# Computed minimum direct gap and electron affinity of films that contain gallium

The minimum direct gap and electron affinity of 9 films that contain gallium were calculated with r2SCAN+D3(BJ) in the unnamed plane-wave code and are listed below. Structures: relaxed with r2SCAN before these calculations.

```
crystal             crystal structure    film  minimum direct gap (eV)  electron affinity (eV)
LuGaO3(11-20)                     R3c   8.1 Å                      3.1                   3.557
Al2Ga2GeO8(001)                  C2/m  22.9 Å                      2.2                   4.801
AlGa3P2N2(010)                     Cm   8.8 Å                      1.9                   3.831
Ga2O3(001)                       C2/m  22.6 Å                      1.8                   5.321
Sr2GaSbO6(100)                   I4/m   8.3 Å                      1.7                   4.492
AlGaIn2Sb4(010)                    Cm   9.1 Å                      1.3                   3.865
Ga3InSb2As2(11-20)               P3m1  10.7 Å                      0.9                   4.006
ScGa3C3(11-20)                  P-6m2   6.9 Å                      0.7                   3.317
GaIn5N6(10-10)                   P31m  10.4 Å                      0.7                   4.715
```

The 4 crystals that contain oxygen have a mean minimum direct gap of 2.2 eV, the others one of 1.1 eV. Electron affinity and minimum direct gap appear unrelated in these data.